Calculated density and mean nearest-neighbour distance of 9 crystals of space group P3m1 are given below. Method: PET-OMAD-S. Program: UPET. The column of mean atomic mass follows directly from each formula.

```
crystal,density (g/cm³),mean nearest-neighbour distance (Å),mean atomic mass (u)
IrRu3,15.253,2.63,123.9
HfTaCN,13.842,2.25,96.4
Ru3Mo,11.989,2.65,99.8
Ga5BSb2N4,6.120,1.97,54.9
Zn3Cd3Se2S4,4.941,2.41,68.3
MgCu3Se2S2,4.640,2.30,54.6
AlGa3P2N2,4.375,2.05,40.8
Zn2PBr,4.304,2.35,60.4
YAlBN3,4.182,1.79,28.1
```

Of the crystals listed, Ru3Mo has the largest mean nearest-neighbour distance and YAlBN3 the smallest. The table shows a tendency toward a larger mean nearest-neighbour distance in crystals with a higher mean atomic mass. One exception: HfTaCN, with mean atomic mass 96.4 u, has a mean nearest-neighbour distance of 2.25 Å, while Zn2PBr, with mean atomic mass 60.4 u, has 2.35 Å. So HfTaCN has the higher mean atomic mass but its mean nearest-neighbour distance is smaller.